We calculated the band gap, onset of strong absorption and mean nearest-neighbour distance of 12 crystals that contain calcium using r2SCAN as implemented in VASP. The table below collects the values.

```
crystal	band gap (eV)	onset of absorption above 10 per μm (eV)	mean nearest-neighbour distance (Å)
Ca2GeO4 (I4/mmm)	3.92	5.36	1.99
SrCaTi2O6 (P4/mmm)	2.30	3.13	2.10
CaTa2Bi2O9 (I4/mmm)	2.62	4.06	2.10
SrCaZr2O6 (P4/mmm)	3.88	4.88	2.23
CaMg2AsN (P4/mmm)	0.40	1.80	2.35
CaHF (P-43m)	4.16	4.23	2.35
CaF2 (fluorite)	7.98	9.04	2.36
CaMg2SbN (P4/mmm)	0.46	1.50	2.42
CaWSe4 (I4_1/a)	0.66	1.60	2.45
Ca6SiSnO2 (P4/mmm)	0.15	0.46	2.58
Ca12SiSn3O4 (Im-3m)	0.16	0.45	2.60
CaAg2S2 (P-3m1)	1.26	3.25	2.68
```

Broadly, the crystals with the higher onsets of strong absorption were also those with the larger band gaps. A counterexample came from Ca2GeO4 and CaHF: with 5.36 eV the onset of strong absorption of Ca2GeO4 was higher than the 4.23 eV of CaHF, but its band gap of 3.92 eV was smaller than 4.16 eV. The onset of strong absorption ranged from 0.45 eV for Ca12SiSn3O4 to 9.04 eV for CaF2.